## Calculated values of density of states near the Fermi level and defect formation energy for point defects in crystals that contain arsenic

We calculated the density of states near the Fermi level and defect formation energy of 12 point defects in crystals that contain arsenic with PBEsol in the unnamed code. The table reports the results.

```
crystal	crystal structure	defect	DOS within 0.4 eV of the Fermi level (states/eV per atom)	defect formation energy (eV)
BaCuAs	P6_3/mmc	F interstitial, cell of 25 atoms	0.214	-3.7
ThSc3As4	Pm-3m	Sc-on-Th antisite, cell of 32 atoms	0.262	-0.9
La2Al2GaAs	Imm2	As-on-Ga antisite, cell of 30 atoms	0.395	-0.2
Cu3AsS4	P-43m	As-on-S antisite, cell of 32 atoms	0.417	1.1
Sn4As3	R-3m	Sn vacancy (3-fold site), cell of 27 atoms	0.381	1.1
CuGeAsSe	R3m	Se interstitial, cell of 29 atoms	0.312	1.7
Ga3InSb2As2	Pmm2	Sb vacancy (next to 2 Ga and 2 In), cell of 31 atoms	0.134	1.8
AlB2AsP2	Cm	B vacancy (next to 4 P), +3% biaxial strain in the (10-10) plane, cell of 23 atoms	0.281	2.1
Ta2Mo2AsP3	Cm	Mo vacancy (site 1 of 2), cell of 23 atoms	0.336	2.5
BaHfAs2	R-3m	As vacancy, cell of 27 atoms	0.342	2.7
NiAsP	Pca2_1	Ni vacancy, cell of 23 atoms	0.359	3.6
TaNb7As2P6	Cm	As vacancy (next to 6 Nb), cell of 31 atoms	0.373	3.9
```

Sorting the crystals by density of states near the Fermi level leaves their defect formation energies without a recognizable pattern. The 4 crystals that contain phosphorus have a mean defect formation energy of 3.0 eV. The others average 0.5 eV.

All defects considered here carry no charge. Their energies are given for exchange of atoms with the pure elements.